Calculated lattice parameter a and effective electron mass of crystals of space group P-3m1

For 6 crystals of space group P-3m1, the lattice parameter a and effective electron mass have been calculated with mBEEF, using VASP. The results are collected in the table below.

| crystal | a (Å) | electron mass (mₑ) |
|---|---|---|
| MgPb2S3 | 4.02 | 0.33 |
| Sr2MgS3 | 4.09 | 0.47 |
| Ba2MgS3 | 4.25 | 0.50 |
| SrCa2As2 | 4.83 | 0.77 |
| Ca2NiPtO6 | 5.28 | 1.28 |
| Sr2NiPtO6 | 5.47 | 1.42 |

The values of effective electron mass are bounded by those of Sr2NiPtO6 and MgPb2S3, at 1.42 mₑ and 0.33 mₑ respectively. In this table, lattice parameter a and effective electron mass place the crystals in an identical order.